Here we look at 6 crystals that contain sodium. Their minimum direct gap and effective electron mass, as listed below, are results of calculations with optB88-vdW, performed in VASP 6.6.1. These calculations start from crystal structures that had been relaxed with r2SCAN. We should point out that the mean atomic mass is simply obtained from the formula and was not calculated.

| crystal | structure | mean atomic mass (u) | minimum direct gap (eV) | electron mass (mₑ) |
|---|---|---|---|---|
| K3NaSe2O6 | P-3 | 32.9 | 4.711 | 1.36 |
| Na2CuPS4 | I-4 | 33.6 | 2.258 | 0.32 |
| K3NaTe2O6 | P-3 | 41.0 | 3.869 | 1.20 |
| Rb2NaInF6 | Fm-3m | 42.3 | 5.601 | 0.58 |
| Na2GaInS4 | I-4 | 44.8 | 2.232 | 0.28 |
| NaAuC2N2 | R-3 | 45.3 | 1.506 | 0.24 |

The minimum direct gap ranges from 1.506 eV for NaAuC2N2 to 5.601 eV for Rb2NaInF6. Broadly speaking, the effective electron mass increases with the minimum direct gap in this set, so that a larger minimum direct gap generally means a larger effective electron mass. The tendency does not hold for every pair. Compare Rb2NaInF6 and K3NaSe2O6: Rb2NaInF6 has the larger minimum direct gap (5.601 eV against 4.711 eV), while its effective electron mass is smaller (0.58 mₑ against 1.36 mₑ).

Whether all of these crystals can be made is a question that calculations of this kind do not answer. Some of them exist only on paper.